## Table of electron affinity, minimum direct gap and ionisation energy for films with (001) faces

This table covers 9 films with (001) faces. For each crystal it gives electron affinity, minimum direct gap and ionisation energy. The values come from r2SCAN calculations run in VASP. The crystal structures were relaxed beforehand with PBEsol.

| crystal | crystal structure | film | electron affinity (eV) | minimum direct gap (eV) | ionisation energy (eV) |
|---|---|---|---|---|---|
| LiBr(001) | – | 14 Å, Li at the surface | 1.1 | 5.9 | 6.902 |
| NaBr(001) | rock salt | 5.9 Å | 1.6 | 5.2 | 6.832 |
| SiGeO4(001) | P2_1/c | 9.3 Å | 4.3 | 3.3 | 7.557 |
| Si(001) | diamond | 10.9 Å, H-capped | 3.8 | 1.4 | 5.178 |
| TiO2(001) | rutile | 5.9 Å | 4.1 | 3.1 | 7.149 |
| Na4SnS4(001) | P-42_1c | 13.9 Å | 3.6 | 2.6 | 6.181 |
| ScN(001) | rock salt | 11.2 Å | 3.3 | 0.3 | 3.668 |
| HfO2(001) | I4_1/amd | 10.5 Å | 2.0 | 4.3 | 6.164 |
| RuSe2(001) | Pa-3 | 8.9 Å | 4.3 | 0.8 | 5.078 |

In this table, a higher ionisation energy tends to go with a larger minimum direct gap. The tendency has exceptions. SiGeO4(001) and LiBr(001) are an example of an exception. Although the ionisation energy of SiGeO4(001) is higher, at 7.557 eV against 6.902 eV, its minimum direct gap is smaller, at 3.3 eV against 5.9 eV.

A further exception concerns TiO2(001) and NaBr(001). Of the two, TiO2(001) has the higher ionisation energy: 7.149 eV compared with 6.832 eV. Yet the minimum direct gap of TiO2(001) is smaller than that of NaBr(001): 3.1 eV compared with 5.2 eV. The minimum direct gap ranges from 0.3 eV for ScN(001) to 5.9 eV for LiBr(001).